Calculated values of Fermi velocity, maximum atomic spin moment and degree of spin polarisation near the Fermi level for crystals of space group Cmmm

Listed below are the Fermi velocity, maximum atomic spin moment and degree of spin polarisation near the Fermi level of 12 crystals of space group Cmmm, as calculated with LDA in SIESTA 5.4.2. Prior to these calculations, the structures were relaxed with PBEsol.

| crystal | mean Fermi velocity (×10⁵ m/s) | max. spin moment of an atom (μB) | degree of spin polarisation (%) |
|---|---|---|---|
| Ni3Pd | 2.4 | 0.715 | 79 |
| Fe3Pd | 2.4 | 2.659 | 65 |
| Ni2PdPt | 2.5 | 0.703 | 59 |
| FeNi2Pt | 2.8 | 2.838 | 60 |
| Co3Pd | 2.8 | 1.688 | 75 |
| Fe2CoPt | 2.9 | 2.607 | 43 |
| MnNi2Pt | 2.9 | 3.358 | 0 |
| Co3Ir | 3.0 | 1.535 | 14 |
| NbMn | 3.7 | 0.529 | 29 |
| MnMo | 4.0 | 1.368 | 40 |
| Fe2NiPt | 4.2 | 2.671 | 39 |
| Fe2PdPt | 4.3 | 2.874 | 47 |

An inverse relation between Fermi velocity and degree of spin polarisation near the Fermi level is seen: the crystals with a higher Fermi velocity mostly show a lower degree of spin polarisation near the Fermi level. The tendency does not hold for Fe2PdPt and MnNi2Pt. With a Fermi velocity of 4.3 ×10⁵ m/s, Fe2PdPt exceeds MnNi2Pt (2.9 ×10⁵ m/s), but its degree of spin polarisation near the Fermi level, 47 %, is higher than that of MnNi2Pt, 0 %. The 5 crystals that contain palladium have a mean degree of spin polarisation near the Fermi level of 65 %, compared with 32 % for the remaining crystals. The degree of spin polarisation near the Fermi level is highest for Ni3Pd (79 %) and lowest for MnNi2Pt (0 %).